## Reading a table of maximum zone-centre phonon frequency without LO shift, elastic constant C11, shear modulus and mean nearest-neighbour distance for crystals that contain nitrogen

Here we look at 13 crystals that contain nitrogen. For each one, the maximum zone-centre phonon frequency without LO shift, elastic constant C11, shear modulus and mean nearest-neighbour distance were computed with PET-OMat-S, using UPET 0.3.1, and the results are collected in the table.

| crystal | structure | max. phonon at Γ, no LO shift (cm⁻¹) | C11 (GPa) | shear modulus (GPa) | mean nearest-neighbour distance (Å) |
|---|---|---|---|---|---|
| Na2AgN | P4/mmm | 592.20 | 58.00 | 15.2 | 2.237 |
| Na2PbPN | P4/mmm | 431.08 | 81.66 | 21.8 | 2.510 |
| Sn2PN | R-3m | 238.96 | 145.88 | 41.2 | 2.570 |
| Zr2NbMo3N6 | P3m1 | 600.83 | 338.32 | 51.0 | 2.183 |
| Ta3V3N4 | P4mm | 661.16 | 475.64 | 94.6 | 2.099 |
| Sc2Ga2InN5 | R-3m | 631.58 | 357.45 | 98.9 | 2.220 |
| AlGa5N6 | R3 | 671.65 | 336.88 | 114.9 | 1.939 |
| Sc3In2N5 | I4/mmm | 606.03 | 362.78 | 115.5 | 2.251 |
| AlGa2B3N6 | P3m1 | 1162.16 | 379.81 | 131.7 | 1.687 |
| Zr2Hf3N5 | R-3m | 503.29 | 415.27 | 133.1 | 2.266 |
| HfRu2N3 | P-3m1 | 600.41 | 542.97 | 145.5 | 2.138 |
| Zr2Ti5C3N4 | R3m | 682.42 | 451.25 | 156.4 | 2.178 |
| NbVN2 | P6_3/mmc | 650.31 | 585.59 | 227.3 | 2.122 |

The largest mean nearest-neighbour distance belongs to Sn2PN (2.570 Å), the smallest to AlGa2B3N6 (1.687 Å). A crystal with a larger mean nearest-neighbour distance will, more often than not, have a lower maximum zone-centre phonon frequency without LO shift. Not every pair follows this rule. Sc2Ga2InN5 has a larger mean nearest-neighbour distance than HfRu2N3 (2.220 Å against 2.138 Å), yet its maximum zone-centre phonon frequency without LO shift is higher: 631.58 cm⁻¹ against 600.41 cm⁻¹.